Sheets that contain bismuth: calculated mean nearest-neighbour distance, layer spacing and energy above the bulk

Here you find 10 sheets that contain bismuth with their mean nearest-neighbour distance, layer spacing and energy above the bulk, each calculated with MACE-MPA-0+D3(BJ) in MACE.

| crystal | form | mean nearest-neighbour distance (Å) | layer spacing (Å) | energy above the bulk (J/m²) |
|---|---|---|---|---|
| BiSbS3 | 2 layers | 2.57 | 9.0042 | 0.29 |
| BiSb3Se6 | 2 layers | 2.83 | 9.3757 | 0.36 |
| BiSbSe3 | 2 layers | 2.86 | 9.4418 | 0.36 |
| BiBr3 | 2 layers | 2.89 | 6.4370 | 0.15 |
| Bi2I3Br3 | 2 layers | 2.96 | 6.8303 | 0.16 |
| BiSb3Te4Se2 | 2 layers | 2.98 | 9.8864 | 0.44 |
| Bi3SbTe4Se2 | 2 layers | 2.99 | 10.0227 | 0.45 |
| Bi4Sb2Te9 | 2 layers | 3.05 | 10.1549 | 0.48 |
| Bi2Te2Se | 3 layers | 3.06 | 10.0935 | 0.44 |
| BiSbTe3 | 2 layers | 3.06 | 10.1123 | 0.50 |

You can see a tendency for the energy above the bulk to be higher where the layer spacing is larger. Bi4Sb2Te9 and BiSbTe3 go against the tendency. The layer spacing of Bi4Sb2Te9 is larger (10.1549 Å, compared with 10.1123 Å), and still its energy above the bulk is lower: 0.48 J/m² compared with 0.50 J/m². The mean energy above the bulk is 0.46 J/m² for the 5 crystals that contain tellurium and 0.26 J/m² for the rest.